For 16 crystals of space group P4/mmm, the volume per atom and density were calculated with PET-OMat-S using UPET 0.3.1, and the results are given below. The mean atomic mass is not a calculated result but follows directly from the chemical formula.

| crystal | volume per atom (Å³) | density (g/cm³) | mean atomic mass (u) |
|---|---|---|---|
| Al2Ni3 | 11.76 | 6.5 | 46.0 |
| SrMgF4 | 13.54 | 3.8 | 31.3 |
| LiMg14BiO16 | 10.27 | 4.1 | 25.4 |
| BaTi3O6 | 12.22 | 5.1 | 37.7 |
| La6GaAs | 29.30 | 6.9 | 122.3 |
| Ba2ZrSnO6 | 14.95 | 6.5 | 58.1 |
| MnCdO2 | 12.68 | 6.5 | 49.8 |
| Ti4NiRu5 | 14.21 | 8.8 | 75.6 |
| GaInAs2 | 21.81 | 6.4 | 83.6 |
| Sr2TiSnO6 | 13.10 | 5.5 | 43.8 |
| MnCrCoRh | 12.86 | 8.7 | 67.2 |
| Cd4Se3S | 23.06 | 6.5 | 89.8 |
| Cs2GaAuI6 | 40.63 | 5.3 | 129.4 |
| Al4Cu15 | 12.65 | 7.3 | 55.8 |
| AgRh | 15.92 | 11.0 | 105.4 |
| VMn5Co4 | 11.76 | 7.9 | 56.1 |

At the upper end of the range of volume per atom lies Cs2GaAuI6 with 40.63 Å³. At the lower end lies LiMg14BiO16 with 10.27 Å³. Crystals with a higher mean atomic mass tend to have a larger volume per atom as well.

One deviation is found for VMn5Co4 and SrMgF4. The mean atomic mass is 56.1 u for VMn5Co4 and 31.3 u for SrMgF4, while the volume per atom is 11.76 Å³ and 13.54 Å³, so the volume per atom of VMn5Co4 is smaller despite its higher mean atomic mass. An additional exception is observed when Al4Cu15 is compared with Sr2TiSnO6. The mean atomic mass of Al4Cu15 is higher (55.8 u against 43.8 u), whereas its volume per atom (12.65 Å³) is smaller than that of Sr2TiSnO6 (13.10 Å³). Of the crystals listed, 3 contain gallium. Their mean volume per atom is 30.58 Å³, against 13.77 Å³ for the remaining entries.